For 10 point defects in crystals that contain niobium, the maximum shift of a host atom and density of states near the Fermi level were computed with PBEsol, using the unnamed plane-wave code. The results are given in the table.

| crystal | crystal structure | defect | max. shift of a host atom (Å) | DOS within 0.4 eV of the Fermi level (states/eV per atom) |
|---|---|---|---|---|
| NbN | WC type | N vacancy, cell of 35 atoms | 0.02 | 0.25 |
| Ti2NbAl9 | C2/m | Nb-on-Ti antisite, cell of 36 atoms | 0.02 | 0.33 |
| Hf3Nb2CN4 | R-3m | Nb-on-Hf antisite (site 2 of 2), cell of 40 atoms | 0.07 | 0.34 |
| ZrHf2NbN4 | Cmmm | N vacancy (next to 4 Hf, 1 Nb and 1 Zr), cell of 31 atoms | 0.05 | 0.35 |
| Nb2Si3C5 | P3m1 | C vacancy (site 2 of 5), cell of 39 atoms | 0.25 | 0.37 |
| NbVC2 | R-3m | Nb vacancy, cell of 27 atoms | 0.12 | 0.39 |
| NbFeF6 | Fm-3m | Fe vacancy, cell of 31 atoms | 0.11 | 0.43 |
| TaNb7As2P6 | Cm | Nb vacancy (site 2 of 7), cell of 31 atoms | 0.11 | 0.46 |
| CaMg14Nb | P-6m2 | Mg interstitial, cell of 49 atoms | 1.23 | 0.57 |
| Nb15In | Pm-3m | N interstitial, cell of 33 atoms | 0.41 | 1.00 |

The maximum shift of a host atom and the density of states near the Fermi level tend to go together in this table: a larger maximum shift of a host atom usually comes with a higher density of states near the Fermi level. Compare the C vacancy in Nb2Si3C5 with the Nb vacancy in TaNb7As2P6. Although the C vacancy in Nb2Si3C5 has the larger maximum shift of a host atom (0.25 Å versus 0.11 Å), its density of states near the Fermi level of 0.37 states/eV per atom is lower than the 0.46 states/eV per atom of the Nb vacancy in TaNb7As2P6.